In this section we compare 11 crystals of space group F222 that contain silicon. With PBE in Quantum ESPRESSO, we calculate their formation energy and density of states near the Fermi level, which the table lists. The formula of each crystal fixes its mean atomic mass, so this column is not a result of the calculations.

| crystal | formation energy (eV/atom) | mean atomic mass (u) | DOS within 0.2 eV of the Fermi level (states/eV per atom) |
|---|---|---|---|
| NbNiSi4 | -0.11 | 44 | 0.706 |
| TiNiSi4 | -0.19 | 36 | 0.600 |
| TiMoSi2Ge2 | -0.35 | 58 | 0.480 |
| ZrTiSi2Ge2 | -0.48 | 57 | 0.359 |
| HfTaSi4 | -0.48 | 79 | 0.231 |
| HfTiSi4 | -0.50 | 56 | 0.351 |
| TiVSi4 | -0.51 | 35 | 0.336 |
| TiMoSi4 | -0.51 | 43 | 0.361 |
| TiTaSi4 | -0.52 | 57 | 0.263 |
| ZrHfSi4 | -0.54 | 64 | 0.318 |
| TiNbSi4 | -0.56 | 42 | 0.263 |

Crystals with a higher density of states near the Fermi level tend to have a higher formation energy as well. The trend breaks for TiVSi4 and HfTaSi4. Although the density of states near the Fermi level of TiVSi4 is higher (0.336 states/eV per atom, compared with 0.231 states/eV per atom for HfTaSi4), the formation energy of TiVSi4 is lower (-0.51 eV/atom, compared with -0.48 eV/atom). The highest formation energy we find is that of NbNiSi4, -0.11 eV/atom, and the lowest formation energy is that of TiNbSi4, -0.56 eV/atom. The series TiVSi4 -0.51 eV/atom, TiNbSi4 -0.56 eV/atom, TiTaSi4 -0.52 eV/atom replaces one element by the next one down its group, yet the formation energy does not change in one direction throughout.